Listed in the table are the band gap, effective electron mass and effective hole mass of 18 crystals of space group C2/m, computed with PBEsol using the VASP 6.6.1 code.

```
crystal       band gap (eV)  electron mass (mₑ)  hole mass (mₑ)
LiAu7O4                0.44                2.00           0.243
TaInN2O                0.60                0.44           0.382
Ca2Mg4Te3S3            1.38                0.42           0.388
Mg3ZnW4N8              0.65                0.70           0.428
Y2Al3InN6              1.39                0.40           0.483
ScAl3N4                2.13                0.73           0.494
Na3Sc2InS6             1.61                0.64           0.504
Li2InBiS4              1.30                0.71           0.541
InBiO3                 1.59                0.29           0.900
AgSbO2                 1.63                0.72           0.995
NaAl3Ag2O6             1.32                0.33           1.162
Cs3Mg3Br7Cl2           3.89                0.36           1.210
HfSi3O8                3.39                0.85           1.528
HfSiGe2O8              2.35                0.35           1.544
Lu2Sn2O7               2.58                0.38           2.109
Bi3Se4Br               0.92                0.39           2.175
Zr3SiO8                2.36                0.71           2.584
Li7InO4                0.61                0.69           3.457
```

LiAu7O4 stands out with the largest effective electron mass in the table (2.00 mₑ), while the smallest effective electron mass belongs to InBiO3 (0.29 mₑ). There is no obvious tendency connecting effective hole mass and effective electron mass in this table, so one cannot be used to guess the other. It is worth knowing that PBEsol usually gives band gaps smaller than those found by measurement.